So far, 16 crystals of space group P6_3/mmc have been calculated with PBEsol in the unnamed plane-wave code, and their c-axis phonon-limited resistivity at 300 K, electron–phonon coupling constant and volume per atom are listed in the table.

```
crystal,c-axis phonon-limited resistivity at 300 K (μΩ cm),electron–phonon coupling λ,volume per atom (Å³)
Ti2CS,17.0,0.1,12.086
ScP,24.3,0.1,18.439
ReB2,2.8,0.2,8.991
TiTa2AlC2,48.4,0.2,12.730
Ti2GaN,21.1,0.3,12.652
AlCu3,3.3,0.3,11.961
Cu3Sn,6.1,0.3,13.833
InCu3,4.5,0.3,13.622
BaZnSi,149.5,0.3,25.849
Zr2InN,28.8,0.3,17.041
Nb2AlC,56.5,0.4,14.317
Nb2SnC,25.6,0.4,15.549
ZrAlNi2,24.8,0.4,14.250
LaZnSi,74.3,0.5,21.727
Pt,30.9,0.7,15.074
Mo2GeC,38.9,0.8,13.032
```

Among these crystals, BaZnSi has the largest volume per atom (25.849 Å³) and ReB2 the smallest (8.991 Å³). As a rule, a higher c-axis phonon-limited resistivity at 300 K goes along with a larger volume per atom in this table. For TiTa2AlC2 and ScP, things go the other way: TiTa2AlC2 leads in c-axis phonon-limited resistivity at 300 K with 48.4 μΩ cm against 24.3 μΩ cm, but its volume per atom is smaller, at 12.730 Å³ compared with 18.439 Å³.